Table of densities for crystals of space group Cmmm

Calculations with PBE in VASP 6.6.1 gave densities for 15 crystals of space group Cmmm. The table collects the results. Mean atomic masses come from the chemical formula alone.

```
crystal	density (g/cm³)	mean atomic mass (u)
CaAlBrCl3	1.37	42.2
CuH4	1.90	13.5
LiSi4	2.13	23.9
Mg2BeS3	2.39	25.6
Al4Cu	3.26	34.3
CaMg3F8	3.27	22.1
LiTmH4	4.63	30.0
Ge2N	4.81	53.1
YSbI6	5.47	121.5
Ga2As5	5.65	73.4
Ti3PdSi	5.70	55.6
PdW2Si5	5.71	76.8
In3P	6.39	93.9
Be2WN3	7.80	40.6
BaHf2O4	8.27	79.8
```

Crystals with a higher mean atomic mass mostly have a higher density as well. The rule has exceptions. The tendency fails for CaAlBrCl3 and CaMg3F8. The mean atomic mass is 42.2 u for CaAlBrCl3 and 22.1 u for CaMg3F8. The density is 1.37 g/cm³ for CaAlBrCl3 and 3.27 g/cm³ for CaMg3F8, so that of CaAlBrCl3 is lower.

CaAlBrCl3 has heavier atoms than CaMg3F8. Its density is nevertheless lower. The extra room per atom accounts for this, with 51.2 Å³ for CaAlBrCl3 and 11.2 Å³ for CaMg3F8. Mass per atom divided by volume per atom gives the density. The density is highest for BaHf2O4 (8.27 g/cm³). It is lowest for CaAlBrCl3 (1.37 g/cm³).